Data memo: formation energy, minimum optical phonon frequency and maximum zone-centre phonon frequency without LO shift of crystals that contain tantalum

For each of 11 crystals that contain tantalum, the formation energy, minimum optical phonon frequency and maximum zone-centre phonon frequency without LO shift were calculated with HSE06 using the unnamed plane-wave code and are given in the table below.

| crystal | structure | formation energy (eV/atom) | min. optical phonon at Γ (cm⁻¹) | max. phonon at Γ, no LO shift (cm⁻¹) |
|---|---|---|---|---|
| Ba2LaTaO6 | Fm-3m | -3.168 | -142.1 | 835 |
| Ba2TaInO6 | Fm-3m | -2.773 | 57.0 | 831 |
| Ba2ScTaO6 | Fm-3m | -3.324 | 107.0 | 826 |
| Ba2TaGaO6 | Fm-3m | -2.826 | 128.8 | 807 |
| HfTa3C4 | Pmmm | -0.838 | 90.6 | 702 |
| HfTa3CN3 | Pm-3m | -1.083 | 104.0 | 602 |
| TaNbN | P4/nmm | -0.784 | 100.9 | 591 |
| Ti2TaSi2 | P4/mbm | -0.849 | 91.3 | 468 |
| Ta2S5 | Cmmm | -0.685 | -206.5 | 407 |
| TaS | NiAs type | -0.811 | 106.2 | 393 |
| TaW2Mo | Heusler | -0.070 | 175.0 | 230 |

Sorting by formation energy shows a tendency: a higher formation energy is usually paired with a lower maximum zone-centre phonon frequency without LO shift. Ba2LaTaO6 departs from the tendency relative to Ba2ScTaO6: a higher formation energy (-3.168 eV/atom against -3.324 eV/atom) with a higher maximum zone-centre phonon frequency without LO shift (835 cm⁻¹ against 826 cm⁻¹). Of all entries, TaW2Mo has the highest formation energy (-0.070 eV/atom). The lowest belongs to Ba2ScTaO6 (-3.324 eV/atom). For the 4 crystals that contain oxygen, the mean formation energy is -3.023 eV/atom, compared with -0.731 eV/atom for the others. Phonon frequencies listed as negative are imaginary. A structure with any such frequency is not stable in this form.